## Computed density of states near the Fermi level and volume per atom of selected crystals of three elements

Below are the density of states near the Fermi level and volume per atom of 12 crystals of three elements. They were calculated, not measured. The method was PBE+D3(BJ), and the program was GPAW. The mean atomic mass is not a result of the calculations. It follows from the formula.

| crystal | DOS within 0.2 eV of the Fermi level (states/eV per atom) | mean atomic mass (u) | volume per atom (Å³) |
|---|---|---|---|
| HfMoS4 (Cm) | 0.5 | 67.1 | 18.757 |
| NbFeS4 (P-6m2) | 0.7 | 46.2 | 17.162 |
| Ru2I3Br3 (Amm2) | 0.8 | 102.8 | 28.703 |
| VTeSe (P-6m2) | 0.7 | 85.8 | 21.268 |
| TaFeS4 (P-6m2) | 0.6 | 60.8 | 17.329 |
| LiLuCu2 (Heusler) | 0.7 | 77.3 | 16.127 |
| Nb2TeS3 (P3m1) | 1.0 | 68.3 | 20.142 |
| ZrTaSe4 (P2/m) | 0.4 | 98.0 | 22.352 |
| In4Au3Sn (P4mm) | 0.4 | 146.1 | 21.833 |
| Fe4Te3S (I4mm) | 0.7 | 79.8 | 19.331 |
| ZrTiSe4 (P2/m) | 0.2 | 75.8 | 22.249 |
| LiMo3Te6 (P-3m1) | 0.5 | 106.0 | 22.619 |

No crystal in the table exceeds the volume per atom of Ru2I3Br3, which is 28.703 Å³. None falls below that of LiLuCu2, which is 16.127 Å³. The volume per atom and the mean atomic mass tend to rise together. This holds for most, though not necessarily all, entries. HfMoS4 does not fit this pattern when set beside LiLuCu2. Its volume per atom is larger, 18.757 Å³ against 16.127 Å³. Its mean atomic mass is lower, 67.1 u against 77.3 u. A further counterexample is Ru2I3Br3 compared with In4Au3Sn. The volume per atom of Ru2I3Br3 is 28.703 Å³. The volume per atom of In4Au3Sn is 21.833 Å³. Even so, the mean atomic mass of Ru2I3Br3 is lower: 102.8 u for Ru2I3Br3 against 146.1 u for In4Au3Sn. Split the table into the 3 crystals that contain iron and the others. The mean volume per atom is 17.941 Å³ in the first group. It is 21.561 Å³ in the second. In4Au3Sn and ZrTiSe4 are close in volume per atom, with 21.833 Å³ and 22.249 Å³. They are far apart in mean atomic mass, with 146.1 u and 75.8 u.